Minimum direct gaps of crystals of space group Cmcm: calculated values

Below are 7 crystals of space group Cmcm. Their minimum direct gaps were computed at the HSEsol level with VASP. The geometries used here come from an earlier relaxation with PBE. One column is not a calculated result. The mean atomic mass follows from the formula of each crystal.

```
crystal,mean atomic mass (u),minimum direct gap (eV)
MgHf2O5,57.66,6.3
SrLuCuS3,70.39,2.5
SrCuBiS3,76.05,2.4
SrScCuS3,48.72,2.1
CuBiSCl2,75.10,1.6
KZrCuS3,48.34,1.5
ZrCuAgS3,59.80,1.4
```

We look for a trend between the minimum direct gap and the mean atomic mass. This table shows none. Look at the column for the minimum direct gap. Its largest entry, 6.3 eV, is that of MgHf2O5. Its smallest entry, 1.4 eV, is that of ZrCuAgS3.